# Transverse speed of sound, density and elastic constant C44 across elemental crystals

This entry records transverse speed of sound, density and elastic constant C44 for 6 elemental crystals. None of the values are measured: each comes from a TPSS calculation in VASP 6.6.1.

| crystal | transverse speed of sound (km/s) | density (g/cm³) | C44 (GPa) |
|---|---|---|---|
| Al (fcc) | 3.529 | 2.78 | 39.21 |
| Ir (fcc) | 3.253 | 22.25 | 275.78 |
| W (bcc) | 2.914 | 19.09 | 160.03 |
| Ta (bcc) | 2.151 | 16.79 | 90.70 |
| Pd (fcc) | 2.078 | 11.87 | 77.54 |
| Au (fcc) | 1.196 | 18.73 | 40.73 |

As far as this table goes, knowing the elastic constant C44 of a crystal tells one little about its transverse speed of sound. Of the crystals listed, Al has the highest transverse speed of sound, at 3.529 km/s, whilst Au has the lowest, at 1.196 km/s.